### Poisson's ratio and longitudinal speed of sound in a set of crystals that contain lead

The Poisson's ratio and longitudinal speed of sound shown below were not measured but calculated, with PET-OMAD-S in UPET, for 9 crystals that contain lead. The values of mean atomic mass are not outcomes of the calculations but follow from the formula of each crystal.

```
crystal     structure  Poisson's ratio  mean atomic mass (u)  longitudinal speed of sound (km/s)
Si5Ge5PbC          Cm            0.264                  60.2                               5.245
InRuPb           Imma            0.341                 141.0                               3.740
CaPbF4         P4/mmm            0.331                  53.9                               4.429
LiPb        CsCl type            0.329                 107.1                               2.492
Si2Ge4SnPb        I-4            0.291                  84.1                               4.171
IrPb        NiAs type            0.367                 199.7                               3.458
SnPb4Te4Se        R3m            0.293                 153.7                               2.949
CaPbTe2        P4/mmm            0.275                 125.6                               3.303
Si3Ge3Pb2          Cm            0.286                  89.6                               3.986
```

Of all the crystals listed, Si5Ge5PbC has the highest longitudinal speed of sound (5.245 km/s) and LiPb the lowest (2.492 km/s). In most cases, the crystal with the higher mean atomic mass of a pair is also the one whose longitudinal speed of sound is lower, so one property tends to fall as the other rises.

Not every pair follows the trend, however. IrPb has a higher mean atomic mass than LiPb, with 199.7 u compared with 107.1 u, but its longitudinal speed of sound of 3.458 km/s is higher than the 2.492 km/s of LiPb. It can also help to split the table into groups. The 3 crystals that contain germanium have a mean longitudinal speed of sound of 4.467 km/s, while the rest have a mean of 3.395 km/s.

It is worth remembering that such calculations say nothing about whether each of these crystals can be produced, and a few of them exist only on paper.